Calculated change in volume per atom and distance to the site's neighbours for point defects in crystals that contain indium

Let's look at 16 point defects in crystals that contain indium. We use GPAW 26.7.0 with LDA to calculate their change in volume per atom and distance to the site's neighbours, and the table sums them up.

```
crystal	crystal structure	defect	change in volume (%)	mean distance to neighbours (Å)
InSb	Cmc2_1	25% Ti, +3.6% biaxial strain in the (11-20) plane	-4.290	2.7614
GaIn3S4	P3m1	25% Cl	-2.417	2.7436
InTe	I4/mmm	6.25% P, +1% biaxial strain in the (001) plane	-0.639	2.8088
GaInAs2	P-4m2	Si-doped, cell of 32 atoms	-0.390	2.4544
In2S3	R-3c	25% Cd	-0.040	2.6178
GaInSb2	Cm	16.7% Cd	0.662	2.7280
AlGaIn4As6	P3m1	Sn-doped, cell of 36 atoms	0.807	2.6141
Ga2InSb3	I-4m2	Sn-doped, cell of 30 atoms	1.048	2.7973
AlIn5As6	P3m1	Pb-doped, cell of 36 atoms	1.230	2.7242
InSbTe2Se	R3m	25% Bi	1.393	2.9352
AlGa2InAs4	Cm	Sn-doped, cell of 32 atoms	2.289	2.6083
InN	wurtzite	25% O	2.297	2.1825
InAs	Cmc2_1	12.5% Te, +1.2% biaxial strain in the (11-20) plane	2.462	2.8526
AlIn2SbAs2	Imm2	25% Te	5.567	2.8007
AlGaIn2O6	P-6m2	16.7% F	5.637	1.9527
GaIn3P4	P-43m	25% Te	10.823	2.8187
```

If we scan the distance to the site's neighbours column, InSbTe2Se with 25% Bi comes out on top and AlGaIn2O6 with 16.7% F ends up at the bottom. Knowing the change in volume per atom of a crystal here tells us little about its distance to the site's neighbours. The change in volume per atom doesn't separate AlIn2SbAs2 with 25% Te from AlGaIn2O6 with 16.7% F (5.567 % against 5.637 %), but the distance to the site's neighbours does: 2.8007 Å against 1.9527 Å.